The table below lists the mean nearest-neighbour distance, band gap and density of 10 crystals that contain aluminium, all of which I calculated with WC in SIESTA.

| crystal | mean nearest-neighbour distance (Å) | band gap (eV) | density (g/cm³) |
|---|---|---|---|
| MgAlSbTe (R3m) | 2.716 | 1.371 | 3.9 |
| YAlPt (P-62m) | 2.759 | 0.000 | 8.9 |
| AlGa (Cm) | 2.835 | 0.000 | 4.7 |
| AlBiO3 (R-3c) | 2.012 | 2.342 | 8.7 |
| Al3Pt2 (P-3m1) | 2.529 | 0.000 | 9.7 |
| Ga3AlN4 (P-43m) | 1.921 | 2.322 | 5.4 |
| AlBiO3 (R3c) | 2.001 | 2.526 | 8.6 |
| GaAlN2 (P3m1) | 1.915 | 2.837 | 4.7 |
| AlNi3 (Fm-3m) | 2.431 | 0.000 | 7.6 |
| Al2Ga3Sb3P2 (Cm) | 2.469 | 0.383 | 4.5 |

In general I found that a larger mean nearest-neighbour distance goes together with a smaller band gap, but not in every case. For MgAlSbTe and AlNi3, the relation is reversed. The mean nearest-neighbour distance of MgAlSbTe is larger (2.716 Å against 2.431 Å), but its band gap is larger (1.371 eV against 0.000 eV).